**Crystals of three elements: density and mean nearest-neighbour distance**

We begin with a table of 18 crystals of three elements and their density and mean nearest-neighbour distance. The values come from calculations with PET-OMat-S, carried out in UPET. We should keep in mind that the mean atomic mass is taken from the formula. It is not a calculated result.

```
crystal          structure  density (g/cm³)  mean atomic mass (u)  mean nearest-neighbour distance (Å)
Al2AsP              Pmc2_1             3.00                  40.0                                2.408
Ga4BAs5                R3m             5.06                  66.4                                2.363
Ti2AlCu               Cmmm             5.06                  46.6                                2.676
Al2AgPd            Heusler             7.25                  67.1                                2.712
CrMoP2               P-3m1             6.45                  52.5                                2.370
Ge4Se3S             P4/mmm             5.26                  69.9                                2.771
Rb3TiF6             I4/mmm             3.28                  41.8                                2.215
ZnCd3O4              P-43m             6.15                  58.3                                2.095
ZrTiGe2               Amm2             6.63                  71.1                                2.672
Si8Ge5C3                Pm             3.69                  39.0                                2.129
Nb6GaSn               Pm-3             8.49                  93.2                                2.665
ZnCd5O6               P2/m             7.64                  60.3                                2.310
Si2GeC                  Cm             3.85                  35.2                                2.039
KGeI3                  R3m             3.54                  98.5                                2.953
Nb3Zn4W3              Amm2            11.42                 109.2                                2.506
YMnO3             P6_3/mmc             4.95                  38.4                                2.013
CeMn2Ge2            I4/mmm             7.58                  79.1                                2.571
BaMoO3    cubic perovskite             6.60                  56.3                                2.239
```

The mean nearest-neighbour distance of KGeI3, 2.953 Å, is the largest in the table, while that of YMnO3, 2.013 Å, is the smallest. There is a tendency in the table for the mean nearest-neighbour distance to be larger where the mean atomic mass is higher. Ga4BAs5 and Ti2AlCu are one example that goes against this tendency. Ga4BAs5 has the higher mean atomic mass (66.4 u against 46.6 u), but its mean nearest-neighbour distance is smaller: 2.363 Å against 2.676 Å. The same kind of exception appears for ZnCd3O4 and Al2AsP. Although the mean atomic mass of ZnCd3O4 (58.3 u) is higher than that of Al2AsP (40.0 u), the mean nearest-neighbour distance of ZnCd3O4 (2.095 Å) is smaller than that of Al2AsP (2.408 Å).